### Calculated minimum direct gap, ionisation energy and surface energy for films that contain tin

The table below lists the minimum direct gap, ionisation energy and surface energy of 6 films that contain tin, calculated with r2SCAN in the unnamed code.

\begin{tabular}{lrrrrr}
\hline
crystal & crystal structure & film & minimum direct gap (eV) & ionisation energy (eV) & surface energy (J/m²) \\
\hline
ZnSnO3(001) & C2/m & 17.6 Å & 2.0 & 7.97 & 0.79 \\
Mg2SnO4(100) & Pbam & 10.4 Å & 2.6 & 6.83 & 1.78 \\
Sr2ZrSnO6(100) & P4/mbm & 11.6 Å & 3.0 & 6.25 & 1.30 \\
SiGeSnN4(010) & P2\_1/m & 6.3 Å & 1.0 & 6.12 & 1.97 \\
Ag2SnSeS2(100) & Cmc2\_1 & 18.3 Å & 0.9 & 5.48 & 0.19 \\
SnPbTeS(11-20) & R3m & 11.0 Å & 0.8 & 4.49 & 0.31 \\
\hline
\end{tabular}

The ionisation energy ranges from 4.49 eV for SnPbTeS(11-20) up to 7.97 eV for ZnSnO3(001). In general, where the ionisation energy is higher, the minimum direct gap is larger too, with some exceptions. It does not hold for ZnSnO3(001) and Sr2ZrSnO6(100). Here the crystal with the higher ionisation energy, ZnSnO3(001) (7.97 eV against 6.25 eV), is also the one whose minimum direct gap is smaller (2.0 eV against 3.0 eV).